The table below holds 15 crystals of space group P3_121. Its columns give the band gaps. The values come from calculations with PBE in GPAW. Structure relaxation was done separately, with PBEsol. The mean atomic mass follows from the formula, not from the calculations.

| crystal | mean atomic mass (u) | band gap (eV) |
|---|---|---|
| Te | 127.60 | 0.0 |
| HgSe | 139.78 | 0.0 |
| SnO2 | 50.24 | 1.8 |
| InAsO4 | 42.29 | 2.5 |
| Li2SiPbO4 | 39.15 | 3.0 |
| GaAsO4 | 34.77 | 3.2 |
| GeO2 | 34.88 | 3.4 |
| AlAsO4 | 27.65 | 4.0 |
| HfO2 | 70.16 | 4.5 |
| SrLi2SiO4 | 24.20 | 4.9 |
| AlNO4 | 17.50 | 5.7 |
| AlPO4 | 20.33 | 5.8 |
| SiO2 | 20.03 | 5.9 |
| CO2 | 14.67 | 6.3 |
| BeF2 | 15.67 | 8.3 |

Look at the band gap and the mean atomic mass side by side. Where the band gap is larger, the mean atomic mass is mostly lower. HfO2 and Li2SiPbO4 do not fit the tendency. HfO2 has a larger band gap (4.5 eV, against 3.0 eV for Li2SiPbO4). Its mean atomic mass is higher all the same (70.16 u, against 39.15 u). In CO2 6.3 eV, SiO2 5.9 eV, GeO2 3.4 eV, SnO2 1.8 eV, one element moves down its group. At each step the band gap decreases.

Band gaps calculated with PBE are usually smaller than measured ones.